Minimum optical phonon frequency, mean nearest-neighbour distance, elastic constant C11 and elastic constant C33 of crystals of space group P4_2/mmc

The minimum optical phonon frequency, mean nearest-neighbour distance, elastic constant C11 and elastic constant C33 shown below were not measured but calculated, with PET-OMAD-S in UPET, for 8 crystals of space group P4_2/mmc.

<table>
<tr><th>crystal</th><th>min. optical phonon at Γ (cm⁻¹)</th><th>mean nearest-neighbour distance (Å)</th><th>C11 (GPa)</th><th>C33 (GPa)</th></tr>
<tr><td>AlWMo2</td><td>127.17</td><td>2.53</td><td>464.26</td><td>479</td></tr>
<tr><td>PdO</td><td>157.31</td><td>2.02</td><td>212.49</td><td>325</td></tr>
<tr><td>Ti2AlW</td><td>109.51</td><td>2.50</td><td>252.47</td><td>298</td></tr>
<tr><td>PtS</td><td>105.83</td><td>2.31</td><td>183.22</td><td>291</td></tr>
<tr><td>PdS</td><td>120.41</td><td>2.31</td><td>137.07</td><td>228</td></tr>
<tr><td>AgGeAs</td><td>-62.25</td><td>2.55</td><td>137.87</td><td>96</td></tr>
<tr><td>AgSnAs</td><td>-50.39</td><td>2.62</td><td>117.46</td><td>52</td></tr>
<tr><td>SrAgAs</td><td>-84.82</td><td>2.65</td><td>116.97</td><td>41</td></tr>
</table>

If we sort the table by elastic constant C11, AlWMo2 comes out on top with 464.26 GPa, and SrAgAs sits at the bottom with 116.97 GPa. As a rule of thumb for this table, a higher elastic constant C11 mostly comes with a higher elastic constant C33, even if not every pair of crystals follows it. The comparison of Ti2AlW with PdO goes against the trend. Although Ti2AlW has the higher elastic constant C11 of the two, 252.47 GPa rather than 212.49 GPa, its elastic constant C33 is lower: 298 GPa against 325 GPa.

Here is a point that often confuses beginners. When a table of phonon frequencies shows a negative number, it is reporting an imaginary frequency, and an imaginary frequency means that the structure is not stable in the form shown.